We begin with a table of 7 crystals of space group Cmmm and their Poisson's ratio and net spin moment per atom. The values come from calculations with PBE, carried out in VASP.

```
crystal,Poisson's ratio,net moment per atom (μB)
Fe5Ni,0.3203,2.3
LiFeF4,0.2639,0.8
FeCoF4,0.3577,0.2
TaVO4,0.3001,0.3
MnSnO4,0.3044,0.5
TaNiO4,0.2697,0.2
TaCrO4,0.2949,0.5
```

If we compare the net spin moment per atom with the Poisson's ratio, no clear pattern appears in this set of crystals. Among the crystals in the table, FeCoF4 has the highest Poisson's ratio (0.3577), and LiFeF4 has the lowest Poisson's ratio (0.2639).